# The outward shift of the neighbours, defect formation energy and maximum shift of a host atom of phosphorus vacancies

The following table holds the outward shift of the neighbours, defect formation energy and maximum shift of a host atom of 10 phosphorus vacancies. Each value was obtained from a PET-OMAD-S calculation in UPET.

| crystal | crystal structure | defect | mean outward shift of neighbours (Å) | defect formation energy (eV) | max. shift of a host atom (Å) |
|---|---|---|---|---|---|
| TaNbP2 | Cm | P vacancy (site 4 of 6), cell of 35 atoms | −0.005 | 4.3 | 0.049 |
| Ta2Nb3P5 | P-6m2 | P vacancy (site 2 of 3), cell of 29 atoms | −0.020 | 4.3 | 0.034 |
| CaCuP | P6_3/mmc | P vacancy, cell of 23 atoms | 0.050 | 3.8 | 0.050 |
| Y3InP4 | Pm-3m | P vacancy (next to 6 Y), cell of 31 atoms | 0.083 | 3.2 | 0.083 |
| CaZn2P2 | C2/m | P vacancy, +1.5% biaxial strain in the (10-10) plane, cell of 29 atoms | −0.149 | 2.6 | 0.338 |
| TiP | rock salt | P vacancy, cell of 31 atoms | 0.101 | 2.6 | 0.101 |
| Ga3In4AsP6 | Cm | P vacancy (site 2 of 6), cell of 27 atoms | −0.157 | 2.5 | 0.406 |
| Al3In3Sb4P2 | P3m1 | P vacancy (site 2 of 2), cell of 35 atoms | −0.308 | 2.4 | 0.721 |
| GaIn3P4 | Amm2 | P vacancy (next to 1 Ga and 3 In), cell of 31 atoms | −0.128 | 2.1 | 0.552 |
| GaInAsP | R3m | P vacancy, cell of 27 atoms | −0.204 | 2.0 | 0.406 |

A mean defect formation energy of 2.2 eV holds for the 3 crystals that contain gallium. The rest have a mean of 3.3 eV. As a rule, a higher defect formation energy goes with a smaller maximum shift of a host atom, though the rule need not hold for every pair. Compare the P vacancy in Al3In3Sb4P2 with the P vacancy in GaInAsP. The defect formation energy is 2.4 eV for the P vacancy in Al3In3Sb4P2 and 2.0 eV for the P vacancy in GaInAsP. The maximum shift of a host atom, however, is 0.721 Å for the P vacancy in Al3In3Sb4P2 and 0.406 Å for the P vacancy in GaInAsP, so it is larger for the P vacancy in Al3In3Sb4P2.

The defects are taken as neutral. Any atom added or removed is exchanged with its pure element.